Calculated formation energy and mean nearest-neighbour distance of crystals that contain germanium

The formation energy and mean nearest-neighbour distance of 7 crystals that contain germanium were calculated with CP2K at the PBE level and are collected in the table. The mean atomic mass column is derived from the formula and is not a result of the runs.

```
crystal	structure	mean atomic mass (u)	formation energy (eV/atom)	mean nearest-neighbour distance (Å)
Si6GeSn	R3m	44.98	0.09	2.423
GeSnSb2TeSe4	Cm	97.59	-0.21	2.719
Al4GeO8	C2/m	23.73	-2.64	1.814
TiVGe4	F222	64.89	-0.25	2.613
W3GePb5	Fmm2	184.46	0.93	2.832
Ti2V2Si3Ge	Pm	44.31	-0.51	2.476
GeSnN2	I-42d	54.84	0.40	2.074
```

W3GePb5 has the largest mean nearest-neighbour distance in the table (2.832 Å), and Al4GeO8 the smallest mean nearest-neighbour distance (1.814 Å). Crystals with a larger mean nearest-neighbour distance tend to have a higher mean atomic mass as well. The tendency does not hold for Ti2V2Si3Ge against GeSnN2: the mean nearest-neighbour distance is larger for Ti2V2Si3Ge (2.476 Å against 2.074 Å), whereas its mean atomic mass is lower (44.31 u against 54.84 u).